Covered here: 6 silver-doped crystals that contain selenium, each with its distance to the site's neighbours and change in volume per atom as calculated by PBE in the unnamed code.

| crystal | crystal structure | defect | mean distance to neighbours (Å) | change in volume (%) |
|---|---|---|---|---|
| AlCuSiSe4 | Ama2 | Ag-doped, cell of 42 atoms | 2.615 | 1.4 |
| MgZnSe2 | R3m | Ag-doped, cell of 28 atoms | 2.649 | 1.0 |
| AlInHgSe2S2 | C2 | Ag-doped, cell of 35 atoms | 2.582 | -0.5 |
| ZnCd2HgSe4 | Cm | Ag-doped, cell of 32 atoms | 2.653 | -0.9 |
| Hg5Te3Se2 | R3m | Ag-doped, cell of 30 atoms | 2.758 | -1.2 |
| Pb6Te2SeS3 | P2/m | Ag-doped, cell of 24 atoms | 3.113 | -1.4 |

In general, a larger change in volume per atom goes with a smaller distance to the site's neighbours in this table. For Ag-doped AlCuSiSe4 (change in volume per atom 1.4 %, distance to the site's neighbours 2.615 Å) and Ag-doped AlInHgSe2S2 (change in volume per atom -0.5 %, distance to the site's neighbours 2.582 Å), the tendency fails: the larger change in volume per atom belongs to Ag-doped AlCuSiSe4, yet its distance to the site's neighbours is larger. Crystals that contain mercury, 3 in all, reach a mean change in volume per atom of -0.9 %. The remaining ones come to 0.3 %. At 1.4 %, the change in volume per atom of Ag-doped AlCuSiSe4 is the largest listed. Ag-doped Pb6Te2SeS3 sits at the other end with -1.4 %.